The table below lists the band gaps of 8 crystals that contain aluminium, calculated with ωB97X in VASP. All structures had been relaxed with r2SCAN before these calculations were made. The mean atomic mass is not a result of the calculations. It follows directly from the chemical formula.

```
crystal            mean atomic mass (u)  band gap (eV)
Al2BAsP2 (P3m1)                    33.6           5.97
Al3B2As3P2 (R3m)                   38.9           7.05
AlAgO2 (R-3m)                      41.7           7.96
Al2GaAsP2 (P3m1)                   43.4           6.61
Al2GaAg3O6 (C2/m)                  45.3           7.69
Al2TeC (I-42d)                     48.4           5.74
Al2InAsP2 (P3m1)                   50.9           6.51
AlCuSe2 (I-42d)                    62.1           6.79
```

Reading down the band gap column, the largest value is that of AlAgO2, 7.96 eV, and the smallest value is that of Al2TeC, 5.74 eV. Plotting the band gap against the mean atomic mass for these entries gives no recognizable trend.